**Crystals that contain tin, calculated minimum direct gap and volume per atom**

This table covers 13 crystals that contain tin. Listed are minimum direct gap and volume per atom, calculated at the PBEsol level with GPAW.

```
crystal                    minimum direct gap (eV)  volume per atom (Å³)
ZrSnPb2O6 (R3m)                              2.920                14.064
Hf2SiSnO8 (Imm2)                             2.484                11.274
GeSnO3 (cubic perovskite)                    2.392                12.789
K2GeSnBr6 (Pm)                               2.274                33.874
TiSnPb2O6 (I4/m)                             2.261                12.703
Mg2TiSnO6 (P4/mmm)                           2.190                11.857
GeSnO4 (F-43m)                               1.949                24.850
HfSi2SnO8 (Pmmm)                             1.938                10.103
Rb2SnPbF6 (P4/mmm)                           1.871                21.072
Si5SnC6 (C2)                                 1.435                11.173
BaSnO3 (cubic perovskite)                    1.352                14.021
CrCuSnS4 (Imma)                              0.418                18.311
Si5Sn3 (Pm)                                  0.252                24.921
```

At the top of the minimum direct gap range is ZrSnPb2O6 with 2.920 eV. At the bottom is Si5Sn3 with 0.252 eV. In this table, volume per atom and minimum direct gap show no clear relation. ZrSnPb2O6 (volume per atom 14.064 Å³, minimum direct gap 2.920 eV) and BaSnO3 (volume per atom 14.021 Å³, minimum direct gap 1.352 eV) match closely in volume per atom but not in minimum direct gap.